Runs with r2SCAN in GPAW 26.7.0 give the maximum shift of a host atom, outward shift of the neighbours and defect formation energy of 11 germanium vacancies in crystals that contain germanium shown below.

```
crystal	crystal structure	defect	max. shift of a host atom (Å)	mean outward shift of neighbours (Å)	defect formation energy (eV)
Si3Ge5	P-43m	Ge vacancy (next to 4 Ge), cell of 31 atoms	0.133	-0.133	3.3
GeTe	R3m	Ge vacancy, cell of 31 atoms	0.149	0.022	0.5
Si2Ge3C	P3m1	Ge vacancy (next to 3 Ge and 1 Si), cell of 23 atoms	0.230	-0.195	1.9
SiGe5N8	Pm	Ge vacancy (site 1 of 5), cell of 27 atoms	0.297	-0.004	9.1
MgGeCS	Pmm2	Ge vacancy, cell of 31 atoms	0.326	0.322	4.7
Ge	P6_3/mmc	Ge vacancy (site 2 of 2), cell of 31 atoms	0.334	-0.149	2.6
SiGe2	I4_1/amd	Ge vacancy, cell of 29 atoms	0.359	-0.266	3.6
SiGe	I-4m2	Ge vacancy (next to 2 Ge and 2 Si), cell of 29 atoms	0.451	-0.320	3.5
Si5Ge3	Cmm2	Ge vacancy (next to 1 Ge and 3 Si), cell of 31 atoms	0.471	-0.285	3.6
Si5Ge	Imm2	Ge vacancy, cell of 29 atoms	0.488	-0.239	4.0
Ge3C	R3m	Ge vacancy (next to 1 C), cell of 27 atoms	0.510	0.091	0.2
```

Of all entries, the Ge vacancy in SiGe5N8 has the highest defect formation energy, 9.1 eV, and the Ge vacancy in Ge3C the lowest, 0.2 eV. Knowing the outward shift of the neighbours of a crystal here says little about its defect formation energy. The mean defect formation energy is 4.1 eV for the 7 crystals that contain silicon and 2.0 eV for all others. These are neutral defects. Their energies count atoms as exchanged with the pure elements.